Calculated degree of spin polarisation near the Fermi level, density of states near the Fermi level and net spin moment per atom for crystals that contain nickel

I ran LDA calculations in CP2K on 11 crystals that contain nickel to get their degree of spin polarisation near the Fermi level, density of states near the Fermi level and net spin moment per atom. The table gives the results. The geometries come from an earlier relaxation with PBEsol. The mean atomic mass is not a result of the calculations. It follows directly from the formula.

```
crystal      structure  degree of spin polarisation (%)  mean atomic mass (u)  DOS within 0.2 eV of the Fermi level (states/eV per atom)  net moment per atom (μB)
AlNiBi2O6           R3                             99.2                    60                                                       0.33                       0.1
La2MnNiS6        Fm-3m                             12.2                    58                                                       0.36                       0.3
Mn2ZnNi4Ge        C2/m                              0.3                    60                                                       0.48                       1.0
Na5NiSN2        P4/mmm                             98.2                    26                                                       0.53                       0.1
ZnFeNiPb          P4mm                             60.8                    97                                                       0.84                       0.7
FeNiHgPb          P4mm                             60.0                   131                                                       0.90                       0.7
Fe3Ni2            C2/m                             63.1                    57                                                       0.99                       1.8
ScNi5           P6/mmm                             24.0                    56                                                       1.00                       0.2
MnNi3       Cu3Au type                              4.2                    58                                                       1.05                       1.2
MnCoNi2           Pmmm                              4.3                    58                                                       1.12                       1.4
Fe2CoNi         P4/mmm                             74.1                    57                                                       1.16                       2.0
```

Fe3Ni2 and ScNi5 have nearly the same density of states near the Fermi level (0.99 states/eV per atom and 1.00 states/eV per atom), but clearly different values of net spin moment per atom: 1.8 μB and 0.2 μB. On the whole, the net spin moment per atom is larger where the density of states near the Fermi level is higher. Compare ScNi5 with Mn2ZnNi4Ge: the first has the higher density of states near the Fermi level (1.00 states/eV per atom against 0.48 states/eV per atom) and still the smaller net spin moment per atom (0.2 μB against 1.0 μB). I get a mean net spin moment per atom of 1.3 μB for the 4 crystals that contain iron and 0.6 μB for the remaining ones.